**Density of states near the Fermi level and mean nearest-neighbour distance for a set of crystals of three elements**

Below are density of states near the Fermi level and mean nearest-neighbour distance of 16 crystals of three elements, calculated with PBE using VASP 6.6.1. Mean atomic masses come straight from the formulas, not from the calculations.

```
crystal   structure  DOS within 0.2 eV of the Fermi level (states/eV per atom)  mean atomic mass (u)  mean nearest-neighbour distance (Å)
ScTiN2         Pmmn                                                        0.3                    30                                2.150
NbCr3N4      P4/mmm                                                        0.5                    38                                2.072
AgRh3B4        Pmm2                                                        0.6                    57                                2.072
TaAl4Co        R-3m                                                        0.7                    58                                2.508
Mo2Si3Ge       P4mm                                                        0.1                    58                                2.610
HfCrC2         R-3m                                                        0.6                    64                                2.161
V6SnSb         Pm-3                                                        1.0                    68                                2.511
MnFe6Pt        Cmmm                                                        1.0                    73                                2.477
LuYCo4        F-43m                                                        1.1                    83                                2.654
Cu2AgSn       F-43m                                                        0.2                    88                                2.777
HfRuC         P-62m                                                        0.5                    97                                2.369
LiTaRu2     Heusler                                                        0.8                    98                                2.647
Y2ZnPt       P4/mmm                                                        0.6                   110                                3.044
NiIrRu2        P3m1                                                        1.1                   113                                2.597
Ta6Si2B       P-62m                                                        1.0                   128                                2.556
Au3PdSn4       P2/m                                                        0.3                   147                                2.821
```

On the whole, mean atomic mass follows mean nearest-neighbour distance: where the mean nearest-neighbour distance is larger, the mean atomic mass tends to be higher. Compare Mo2Si3Ge with HfRuC. Mo2Si3Ge has the larger mean nearest-neighbour distance, 2.610 Å against 2.369 Å, and still its mean atomic mass of 58 u is lower than the 97 u of HfRuC. Another case runs against the tendency. The mean nearest-neighbour distance of Cu2AgSn (2.777 Å) is larger than that of Ta6Si2B (2.556 Å), whereas the mean atomic mass of Cu2AgSn (88 u) is lower than the mean atomic mass of Ta6Si2B (128 u). Mo2Si3Ge and NiIrRu2 match closely in mean nearest-neighbour distance (2.610 Å, 2.597 Å) and still differ clearly in mean atomic mass (58 u, 113 u).